The 9 crystals of space group Amm2 in the table come with their mean nearest-neighbour distance, formation energy and density. These are MACE-MPA-0 results from MACE 0.3.16.

```
crystal	mean nearest-neighbour distance (Å)	formation energy (eV/atom)	density (g/cm³)
Fe3CoNiPt	2.5481	-0.083	10.702
TaWMo	2.7623	-0.117	15.405
GaIn3Sb4	2.7780	-0.122	5.424
TiNiSi4	2.4565	-0.258	4.643
La2Al4Cu3Ag3	2.7154	-0.345	6.570
Sr4Al2PN	2.7584	-0.411	3.222
NaLaHf2Te6	2.8807	-0.820	5.926
MgCd3O4	2.1034	-1.514	5.359
KNbO3	2.0923	-2.603	4.349
```

The density tends to follow the formation energy. Higher values of one mostly come with higher values of the other. Compare TiNiSi4 (formation energy −0.258 eV/atom, density 4.643 g/cm³) with NaLaHf2Te6 (formation energy −0.820 eV/atom, density 5.926 g/cm³). Here the crystal with the higher formation energy has the lower density. The comparison of GaIn3Sb4 with La2Al4Cu3Ag3 gives one more exception. Here GaIn3Sb4 has the higher formation energy of the two, at −0.122 eV/atom compared with −0.345 eV/atom. But GaIn3Sb4 has a lower density, at 5.424 g/cm³ compared with 6.570 g/cm³ for La2Al4Cu3Ag3. The density ranges from 3.222 g/cm³ for Sr4Al2PN to 15.405 g/cm³ for TaWMo.